## A table of formation energy, density and volume per atom for crystals of three elements

This table lists the formation energy, density and volume per atom of 11 crystals of three elements. The values were calculated with SCAN in VASP.

```
crystal         structure  formation energy (eV/atom)  density (g/cm³)  volume per atom (Å³)
TiTa2N             P4/nmm                     −0.8917           12.666                 13.89
TaNbGe               P3m1                     −0.0135           10.746                 17.85
HfTiGe2              R-3m                     −0.5978            8.527                 18.09
TiPdGe             P4/nmm                     −0.5162            7.993                 15.71
CsZnF3   cubic perovskite                     −2.7513            5.691                 14.90
In3Sb2P              Imm2                     −0.2012            5.468                 31.33
Sc3InN4              Cmmm                     −1.6198            5.420                 11.71
KInSn        half-Heusler                     −0.1722            4.523                 33.36
TiAl5Cu            P4/mmm                     −0.2649            3.776                 15.48
KAl2Ga              F-43m                      0.3043            3.102                 21.79
CaHCl            P6_3/mmc                     −1.6815            2.495                 16.98
```

Most crystals with a higher formation energy also show a larger volume per atom. This does not have to hold for every pair. The trend does not hold for TiTa2N and CaHCl. TiTa2N has a formation energy of −0.8917 eV/atom, while CaHCl has −1.6815 eV/atom. However, TiTa2N has a volume per atom of 13.89 Å³, which is smaller than the 16.98 Å³ of CaHCl. Among these crystals, the volume per atom is largest for KInSn, with 33.36 Å³. It is smallest for Sc3InN4, with 11.71 Å³.